The following table holds maximum shift of a host atom, defect formation energy, gap between filled and empty levels and outward shift of the neighbours of 9 point defects in crystals that contain zirconium, as computed with PBE in the unnamed plane-wave code.

```
crystal     crystal structure                                               defect  max. shift of a host atom (Å)  defect formation energy (eV)  gap between filled and empty levels (eV)  mean outward shift of neighbours (Å)
Zr2Sn2SeS7                 Cm  Zr vacancy (next to 5 S and 1 Se), cell of 23 atoms                          0.889                          5.53                                       0.7                                 -0.17
ZrSnC2                   P3m1           Zr vacancy (site 3 of 4), cell of 47 atoms                          0.841                          8.02                                       0.0                                  0.39
ZrGeTe4                Cmc2_1                         Zr vacancy, cell of 35 atoms                          0.402                          4.58                                       0.0                                 -0.01
ZrSi2N4                    Pm            N vacancy (site 8 of 8), cell of 27 atoms                          0.236                          3.20                                       0.0                                 -0.02
ZrTi2Pb3O9               P4mm            O vacancy (site 1 of 6), cell of 29 atoms                          0.210                          5.12                                       0.7                                  0.02
Li2ZrTeO6                  R3           Li vacancy (site 1 of 2), cell of 39 atoms                          0.136                          4.93                                       0.0                                  0.13
ZrSO                   P4/nmm                          S vacancy, cell of 47 atoms                          0.111                          2.76                                       0.0                                 -0.05
ZrHfSi2O8               I-4m2           Si vacancy (site 1 of 2), cell of 35 atoms                          0.106                         14.77                                       0.0                                  0.08
ZrO2                   P2_1/c            O vacancy (3-fold site), cell of 23 atoms                          0.090                          6.08                                       0.6                                  0.00
```

Comparing the outward shift of the neighbours with the maximum shift of a host atom across the table reveals no clear pattern. For the 5 entries that contain oxygen, the mean maximum shift of a host atom comes to 0.131 Å. The other entries give 0.592 Å. The Zr vacancy in Zr2Sn2SeS7 has the largest maximum shift of a host atom in the table, at 0.889 Å, and the O vacancy in ZrO2 the smallest, at 0.090 Å.

The defects are neutral, and their energies refer to atoms exchanged with the pure elements.